Each of the 7 films with (11-20) faces that contain oxygen below was calculated with LDA in Quantum ESPRESSO, and the table gives the resulting electron affinity, ionisation energy and minimum direct gap. All structures used here come from an earlier relaxation with PBE.

```
crystal        crystal structure    film  electron affinity (eV)  ionisation energy (eV)  minimum direct gap (eV)
BaCO3(11-20)                 R3m   8.1 Å                    1.52                    5.36                      3.9
Cs2O(11-20)                 R-3m   4.3 Å                    1.55                    2.39                      0.8
LaYO3(11-20)                P3m1   7.6 Å                    1.65                    4.54                      3.1
Ba2SO(11-20)                P3m1   4.6 Å                    1.95                    4.04                      2.1
MgBeO2(11-20)               P3m1   9.1 Å                    2.19                    5.72                      3.5
LiNbO3(11-20)                R3c  10.4 Å                    3.90                    6.99                      3.1
ZnO(11-20)              wurtzite   9.9 Å                    5.33                    6.52                      1.2
```

- The ionisation energy ranges from 2.39 eV for Cs2O(11-20) up to 6.99 eV for LiNbO3(11-20).
- In most cases a crystal whose electron affinity is larger than another's also has an ionisation energy that is higher.
- One case against the tendency: Ba2SO(11-20) has an electron affinity of 1.95 eV and BaCO3(11-20) one of 1.52 eV, but the ionisation energy of Ba2SO(11-20) (4.04 eV) is lower than that of BaCO3(11-20) (5.36 eV).